Table of volume per atom, Debye temperature and Poisson's ratio for crystals that contain cadmium

Each of the 19 crystals that contain cadmium in the table was calculated with MACE-MPA-0 in MACE 0.3.16, and the columns give the resulting volume per atom, Debye temperature and Poisson's ratio.

```
crystal             volume per atom (Å³)  elastic Debye temperature (K)  Poisson's ratio
In2CdTe2Se2 (Aem2)                34.022                            159            0.281
CaCdAsI (Pmm2)                    38.440                            110            0.408
CdHg3Te3S (Pmm2)                  34.377                            145            0.336
CaZn10Cd (P6/mmm)                 17.403                            218            0.350
Mn2CdReGe2 (Cccm)                 17.367                            321            0.260
CdCoSe2 (Cm)                      24.373                            151            0.373
Mg2Zn2CdTe5 (Imm2)                33.011                            185            0.330
Zn6CdTe5Se2 (R3m)                 28.970                            206            0.313
Zn4CdO5 (R3m)                     13.246                            345            0.367
CdBiS2I (C2/m)                    28.406                            165            0.275
Cd4SiSnO8 (F-43m)                 13.284                            330            0.371
CdFeTe2 (P-4m2)                   32.371                            167            0.350
Mg3Zn2CdO6 (Pm)                   12.991                            415            0.345
Al4CdCo (Pmma)                    16.479                            341            0.328
CdO (zinc blende)                 17.077                            221            0.406
MgCd (Pmma)                       21.508                            210            0.315
SrHfZnCd3Sb4 (Pm)                 26.848                            157            0.360
Mg3Cd5O8 (P3m1)                   15.168                            302            0.371
MgZn2CdO4 (Cm)                    13.396                            345            0.369
```

The data give no sign of a clear connection between volume per atom and Poisson's ratio. Of all entries, CaCdAsI has the highest Poisson's ratio, 0.408, and Mn2CdReGe2 the lowest, 0.260. Averaged over the 6 crystals that contain oxygen, the Poisson's ratio is 0.371, compared with 0.329 for the rest.